The table below lists the work function and mean nearest-neighbour distance of 9 films with (11-20) faces. I calculate all values with PBE in GPAW.

| crystal | crystal structure | film | work function (eV) | mean nearest-neighbour distance (Å) |
|---|---|---|---|---|
| TaInS2(11-20) | P-6m2 | 5.0 Å | 4.033 | 2.54 |
| Ti2AlCu3(11-20) | – | 8 Å, Al at the surface | 4.345 | 2.50 |
| VN(11-20) | WC type | 8.2 Å | 4.072 | 2.00 |
| Al(11-20) | hcp | 8.5 Å | 4.037 | 2.76 |
| CoPdSeO(11-20) | R3m | 6.3 Å | 4.954 | 1.99 |
| Li3GaIn(11-20) | R3m | 9.2 Å | 3.797 | 2.73 |
| In2TlHg(11-20) | – | 7 Å, Tl at the surface | 3.696 | 3.06 |
| MoP(11-20) | WC type | 11.3 Å | 4.575 | 2.43 |
| SrGe2(11-20) | CdI2 type | 8.4 Å | 3.542 | 2.80 |

SrGe2(11-20) has the smallest work function, 3.542 eV, and CoPdSeO(11-20) the largest, 4.954 eV. I see a tendency for the work function to be smaller in crystals whose mean nearest-neighbour distance is larger. Ti2AlCu3(11-20) and VN(11-20) go against this: Ti2AlCu3(11-20) has the larger mean nearest-neighbour distance (2.50 Å against 2.00 Å), yet its work function is larger, 4.345 eV against 4.072 eV. The crystals that contain indium (3 of them) have a mean work function of 3.842 eV, the others one of 4.254 eV.